Using MACE 0.3.16 at the MACE-MPA-0+D3(BJ) level, the volume per atom and formation energy were worked out for 9 crystals of space group Cmc2_1, as the table shows. The mean atomic mass in the table was not a result of the calculations. It followed directly from the chemical formula.

```
crystal   mean atomic mass (u)  volume per atom (Å³)  formation energy (eV/atom)
AlHO2                     15.0                 8.007                     -2.5284
SiP                       29.5                19.931                     -0.1523
Zn2CdO3                   48.5                13.432                     -1.4356
GeSb2O5                   49.5                14.450                     -1.6272
Zn2CdS3                   56.6                21.228                     -0.8047
Cs2S3                     72.4                34.347                     -0.9717
Zn2CdSe3                  80.0                24.702                     -0.6492
Li2AgI3                   83.7                32.383                     -1.1160
Zn2CdTe3                 104.3                30.683                     -0.3733
```

The volume per atom and the mean atomic mass tended to go up together in this table. The tendency did not hold for Cs2S3 and Zn2CdTe3. Although Cs2S3 had the larger volume per atom, 34.347 Å³ against 30.683 Å³, its mean atomic mass was lower (72.4 u against 104.3 u). Among the 3 crystals that contain oxygen, the volume per atom averaged 11.963 Å³, against 27.212 Å³ among the rest.